The table below lists the band gaps of 9 crystals of space group C2/m, which I calculated with LDA in FLEUR MaX-R8.1. These values rest on structures that had already been relaxed, using PBE+D3(BJ) rather than the present method. I have included the mean atomic mass, but it was not calculated in the same sense as the other columns. It comes from the formula alone. Measured band gaps are usually larger than those calculated with LDA.

```
crystal   mean atomic mass (u)  band gap (eV)
As2Te3                   106.5          0.158
HfSnS4                    70.9          0.000
AlAuCl4                   61.0          1.281
ScAuI4                   124.9          0.253
ScAuCl4                   64.0          0.979
Bi4Se3                   153.3          0.000
Bi4Te3                   174.1          0.000
ScAuBr4                   93.6          0.651
TaWSe2S2                  97.8          0.000
```

I find a fall in band gap at each step of ScAuCl4 0.979 eV, ScAuBr4 0.651 eV, ScAuI4 0.253 eV, where one element is replaced by the one below it in the group. Where the mean atomic mass is higher, the band gap is mostly smaller.

Not every pair fits. For ScAuI4 and HfSnS4 the mean atomic mass is 124.9 u and 70.9 u, the band gap 0.253 eV and 0.000 eV, so ScAuI4 has the larger band gap in spite of its higher mean atomic mass. Of the crystals in the table, 4 contain gold. Their mean band gap is 0.791 eV, against 0.032 eV for the remaining ones.